### Band gap and electron affinity of sheets that contain tellurium

Each row is one of 17 sheets that contain tellurium. The columns give the band gap and electron affinity. These are calculated values (PBE+D3(BJ), VASP).

| crystal | form | band gap (eV) | electron affinity (eV) |
|---|---|---|---|
| MoTeS | 4 layers | 0.00 | 5.01 |
| Sc2Te3 | 3 layers | 0.24 | 4.88 |
| Sb2TeSe2 | 3 layers | 0.33 | 4.69 |
| Cr2SiGeTe6 | 4 layers | 0.26 | 4.59 |
| Bi2Te2S | 3 layers | 0.44 | 4.58 |
| Bi2Te2Se | parallel, Te over Bi | 0.62 | 4.50 |
| Sb4Te5Se | 3 layers | 0.24 | 4.40 |
| ZnPTe3 | 2 layers | 0.37 | 4.38 |
| Bi2Te3 | parallel, Te over Te | 0.80 | 4.30 |
| BiSb5Te9 | 2 layers | 0.41 | 4.29 |
| Ga4TeSe3 | 2 layers | 1.23 | 4.17 |
| MoTe4Br | single layer | 1.03 | 4.08 |
| InCuTe2 | 3 layers | 0.28 | 4.07 |
| InTe | parallel, Te over a hollow | 0.96 | 4.03 |
| GaTe | turned 180°, Te over Te | 1.16 | 3.88 |
| Ga4TeSe2S | 2 layers | 1.35 | 3.87 |
| TeO2 | 2 layers | 2.32 | 3.55 |

TeO2 has the smallest electron affinity of all entries. MoTeS has the largest electron affinity. Crystals with a larger electron affinity tend to have a smaller band gap. Not all crystals follow it. Bi2Te2Se has a larger electron affinity than InCuTe2, 4.50 eV versus 4.07 eV. Its band gap, however, is larger: 0.62 eV versus 0.28 eV. Split the table into two groups. The 3 crystals that contain gallium have a mean electron affinity of 3.97 eV. The rest have a mean of 4.38 eV.